Minimum direct gaps for a set of crystals of space group P-3m1 that contain oxygen

For 11 crystals of space group P-3m1 that contain oxygen, the minimum direct gaps were calculated with HSE06 using VASP. The results are given in the table. The structures used in these calculations had previously been relaxed with PBEsol. Unlike the other columns, the mean atomic mass was derived from the formula.

```
crystal	minimum direct gap (eV)	mean atomic mass (u)
K3NaCr2O8	4.42	26.6
LuScGa2O6	4.76	45.5
K3Cr2CuO8	2.18	29.5
LaAlO3	4.16	42.8
Ca3ZrTi2O9	4.03	30.1
K3Cr2AgO8	3.48	32.7
Ba3ZrTi2O9	3.80	49.5
YScAl2O6	6.00	28.4
AlGaAg2O4	3.95	47.1
Sr3ZrTi2O9	3.98	39.6
Lu2O3	5.59	79.6
```

Within this table, the minimum direct gap cannot be inferred from the mean atomic mass. The two show no clear trend. The largest minimum direct gap in the table is found for YScAl2O6, with 6.00 eV. The smallest minimum direct gap is that of K3Cr2CuO8, with 2.18 eV.